# Crystals that contain niobium and their calculated density and mean nearest-neighbour distance

These 12 crystals that contain niobium are listed with their density and mean nearest-neighbour distance, which we calculated with PBE in SIESTA. Unlike the other columns, the mean atomic mass is fixed by the formula rather than calculated.

```
crystal	structure	density (g/cm³)	mean nearest-neighbour distance (Å)	mean atomic mass (u)
ZrNbSi2O8	I-4m2	4.6	1.729	31
NbO2F	P4/mmm	3.8	1.972	36
Li2TaNbO6	R-3	5.8	2.002	38
Ti2NbWO8	P2/m	6.2	1.986	42
Nb6C5	C2/m	7.6	2.154	56
Ba2NbSbO6	P4/mmm	6.2	2.254	59
Ta2NbWO8	C2/m	9.0	2.019	64
Ta2NbSi6	C222	7.8	2.589	69
NbCu	NiAs type	7.8	2.482	78
Hf5NbC2N4	P-3m1	12.4	2.268	89
TaNbSe5	Cmcm	4.0	2.450	96
TiTaNb2Re4	P2/m	14.9	2.723	145
```

Looking at mean nearest-neighbour distance, the range runs from 1.729 Å for ZrNbSi2O8 up to 2.723 Å for TiTaNb2Re4. A larger mean nearest-neighbour distance usually comes with a higher mean atomic mass here, with some exceptions. The trend fails for Ta2NbSi6 and Hf5NbC2N4. Ta2NbSi6 leads in mean nearest-neighbour distance, 2.589 Å to 2.268 Å, and yet its mean atomic mass of 69 u is lower than the 89 u of Hf5NbC2N4.